Values of density of states near the Fermi level and work function for a set of films with (010) faces

Below are the density of states near the Fermi level and work function of 13 films with (010) faces. None of these numbers comes from experiment. They were all calculated in VASP at the LDA level. Keep in mind where the structures come from. They were relaxed earlier with PBE.

<table>
<tr><th>crystal</th><th>crystal structure</th><th>film</th><th>DOS within 0.2 eV of the Fermi level (states/eV per atom)</th><th>work function (eV)</th></tr>
<tr><td>CoCuSi2(010)</td><td>–</td><td>12 Å, Cu at the surface</td><td>0.506</td><td>4.3</td></tr>
<tr><td>Fe2CoPt(010)</td><td>Immm</td><td>4.3 Å</td><td>1.138</td><td>5.4</td></tr>
<tr><td>WMoSi4(010)</td><td>Pmmn</td><td>15.7 Å</td><td>0.333</td><td>4.7</td></tr>
<tr><td>Pt2SiGe(010)</td><td>P2_1/m</td><td>7.3 Å</td><td>0.407</td><td>5.0</td></tr>
<tr><td>TiSiGe(010)</td><td>Imm2</td><td>8.7 Å</td><td>0.455</td><td>4.5</td></tr>
<tr><td>In2Ir(010)</td><td>Fddd</td><td>10.0 Å</td><td>0.593</td><td>4.6</td></tr>
<tr><td>PdSe2(010)</td><td>Pa-3</td><td>12.5 Å</td><td>0.463</td><td>5.2</td></tr>
<tr><td>NiPtSiGe(010)</td><td>Pmc2_1</td><td>18.0 Å</td><td>0.410</td><td>5.0</td></tr>
<tr><td>FeCoB2(010)</td><td>Pmc2_1</td><td>11.8 Å</td><td>0.841</td><td>5.0</td></tr>
<tr><td>HfTi2CN2(010)</td><td>Immm</td><td>8.9 Å</td><td>0.321</td><td>3.4</td></tr>
<tr><td>W3MoSi8(010)</td><td>Cmmm</td><td>11.8 Å</td><td>0.503</td><td>4.6</td></tr>
<tr><td>HfPtSi2(010)</td><td>Pmc2_1</td><td>13.6 Å</td><td>0.594</td><td>3.7</td></tr>
<tr><td>TiGe2(010)</td><td>Fddd</td><td>10.8 Å</td><td>0.558</td><td>4.8</td></tr>
</table>

Look at the density of states near the Fermi level and work function columns side by side. No clear trend appears in this set. Look at the 3 crystals that contain titanium. On average their work function is 4.2 eV. For all the others it is 4.8 eV. In this set, Fe2CoPt(010) has the largest work function: 5.4 eV. HfTi2CN2(010) lies at the other end, with 3.4 eV.